Calculated volume per atom and Fermi velocity of crystals that contain zirconium

Listed here are volume per atom and Fermi velocity for 7 crystals that contain zirconium. The values were obtained from calculations with rSCAN in GPAW.

| crystal | structure | volume per atom (Å³) | mean Fermi velocity (×10⁵ m/s) |
|---|---|---|---|
| ZrSe2 | fluorite | 23.7 | 3.251 |
| ZrHf | WC type | 22.9 | 3.866 |
| ZrOs | CsCl type | 17.5 | 9.627 |
| ZrRu | CsCl type | 17.2 | 7.141 |
| ZrCu | CsCl type | 17.2 | 2.981 |
| ZrN | rock salt | 12.0 | 10.568 |
| ZrH2 | fluorite | 9.1 | 2.672 |

No clear relation between the Fermi velocity and the volume per atom is seen in this table. The volume per atom is largest for ZrSe2 and smallest for ZrH2, with values of 23.7 Å³ and 9.1 Å³ respectively.